The following table reports the mean nearest-neighbour distance, density of states near the Fermi level and work function of 8 films that contain platinum. All values were computed at the optB88-vdW level with CP2K.

| crystal | crystal structure | film | mean nearest-neighbour distance (Å) | DOS within 0.2 eV of the Fermi level (states/eV per atom) | work function (eV) |
|---|---|---|---|---|---|
| Pd2Pt(110) | – | 8 Å, Pt at the surface | 2.7131 | 2.3 | 5.6 |
| PtW(101) | P4/mmm | 11.4 Å | 2.7123 | 1.0 | 5.5 |
| Pt2IrRuSi4(100) | – | 7 Å, Ru at the surface | 2.3708 | 0.6 | 5.0 |
| Ni5Pd5Pt2Si5Ge3(100) | – | 8 Å, Pt at the surface | 2.3541 | 0.5 | 4.9 |
| PtIrSi2(100) | – | 7 Å, Ir at the surface | 2.3711 | 0.5 | 5.1 |
| NiPt2IrSi4(100) | – | 7 Å, Ni at the surface | 2.3362 | 0.4 | 5.0 |
| Al2CuAgPt(001) | – | 9 Å, Pt at the surface | 2.5116 | 0.4 | 4.8 |
| Ni3PtSi4(001) | – | 11 Å, Pt at the surface | 2.3002 | 0.4 | 4.9 |

In general, a higher density of states near the Fermi level is accompanied by a larger work function. Not all crystals follow this pattern. The density of states near the Fermi level is higher for Ni5Pd5Pt2Si5Ge3(100) (0.5 states/eV per atom) than for NiPt2IrSi4(100) (0.4 states/eV per atom), whereas the work function of Ni5Pd5Pt2Si5Ge3(100) (4.9 eV) is smaller than that of NiPt2IrSi4(100) (5.0 eV).

The mean work function is 5.0 eV for the 5 crystals that contain silicon and 5.3 eV for the rest of the set. The work function ranges from 4.8 eV for Al2CuAgPt(001) to 5.6 eV for Pd2Pt(110).